**Films with (10-10) faces that contain antimony: ionisation energy and electron affinity**

I calculated the ionisation energy and electron affinity for 6 films with (10-10) faces that contain antimony with PBE0@PBE, using GPAW, and list the results below. All structures used here had first been relaxed with PBEsol.

```
crystal           crystal structure                    film  ionisation energy (eV)  electron affinity (eV)
KMgSb(10-10)                 P6_3mc                   8.3 Å                   3.324                     1.4
Ga2SbP(10-10)                     –   8 Å, P at the surface                   5.995                     4.1
Ga2SbAs(10-10)                    –  8 Å, As at the surface                   5.754                     3.8
GaSb(10-10)                       –  8 Å, Sb at the surface                   5.161                     3.4
K2Sn2SbAs(10-10)                  –  7 Å, Sb at the surface                   3.953                     2.6
AlSb(10-10)                wurtzite                  11.3 Å                   5.517                     3.2
```

The ionisation energy is highest for Ga2SbP(10-10) and lowest for KMgSb(10-10). Crystals with a larger electron affinity mostly have a higher ionisation energy as well. GaSb(10-10) and AlSb(10-10) go against this: GaSb(10-10) has the larger electron affinity of the two (3.4 eV against 3.2 eV), yet its ionisation energy is lower (5.161 eV against 5.517 eV).